**Computed bulk modulus and lattice parameter b across crystals of space group P2/m**

For 15 crystals of space group P2/m we calculated the bulk modulus and lattice parameter b with PBEsol in Quantum ESPRESSO 7.5, and the results are in the table below. The mean atomic mass is not a calculated result. It follows directly from the formula.

| crystal | bulk modulus (GPa) | b (Å) | mean atomic mass (u) |
|---|---|---|---|
| SiGe2SnO8 | 231 | 2.92 | 35.00 |
| Sc2AlInN4 | 212 | 3.15 | 35.97 |
| YSc2AlN4 | 201 | 3.18 | 32.73 |
| YSc2InN4 | 190 | 3.27 | 43.71 |
| Y2ScAlN4 | 189 | 3.24 | 38.22 |
| Y2ScInN4 | 179 | 3.34 | 49.20 |
| YScGaInN4 | 175 | 3.20 | 46.80 |
| FeSeS | 149 | 3.45 | 55.63 |
| GaInAg2O4 | 138 | 3.13 | 58.03 |
| Al2CuAu | 123 | 3.01 | 78.62 |
| Al2CuAg | 114 | 2.86 | 56.34 |
| SrCaBrN | 54 | 3.78 | 55.40 |
| BaCaMg4As4 | 51 | 4.41 | 57.43 |
| BaSrBrN | 46 | 3.99 | 79.72 |
| MgAlSe2I | 34 | 3.69 | 67.23 |

In terms of bulk modulus, MgAlSe2I sits at the low end with 34 GPa and SiGe2SnO8 at the high end with 231 GPa. There is a rough trend that the bulk modulus is lower where the mean atomic mass is higher. GaInAg2O4 and SrCaBrN go the other way. Although the mean atomic mass of GaInAg2O4 (58.03 u) is higher than that of SrCaBrN (55.40 u), the bulk modulus of GaInAg2O4 (138 GPa) is higher than that of SrCaBrN (54 GPa). Crystals that contain scandium (6 of them) have a mean bulk modulus of 191 GPa, compared with 104 GPa for the others.